## Mean nearest-neighbour distance and density of crystals of space group P3m1

The table holds calculated mean nearest-neighbour distance and density. It covers 12 crystals of space group P3m1. The calculations used PBEsol in VASP 6.6.1. The mass column needs no calculation. The formula fixes it.

```
crystal       mean nearest-neighbour distance (Å)  density (g/cm³)  mean atomic mass (u)
Pt5Ru2Si2Ge2                               2.4812           13.581                125.36
TaNbVN3                                    2.1384           10.360                 61.14
In4Ni5Cu3                                  2.5648            9.520                 78.62
GaCdCuO3                                   2.0936            7.365                 48.95
HgPbSe2                                    2.7225            7.042                141.43
AgSbSeO                                    2.3639            6.813                 81.15
Cd6Te3Se2S                                 2.6537            5.653                103.94
AlGa3AsN3                                  1.9935            5.388                 44.14
MgCd5Se6                                   2.6202            5.257                 88.35
MgBeHgS3                                   2.2932            4.462                 55.01
AlGaSbP3                                   2.3998            3.717                 51.90
Si11C                                      2.2341            2.417                 26.75
```

The largest mean nearest-neighbour distance belongs to HgPbSe2, at 2.7225 Å. The smallest mean nearest-neighbour distance belongs to AlGa3AsN3, at 1.9935 Å. The mean nearest-neighbour distance and the mean atomic mass tend to rise together. A larger mean nearest-neighbour distance usually comes with a higher mean atomic mass. An exception: MgCd5Se6 has a larger mean nearest-neighbour distance than Pt5Ru2Si2Ge2 (2.6202 Å against 2.4812 Å). Its mean atomic mass is lower all the same (88.35 u against 125.36 u).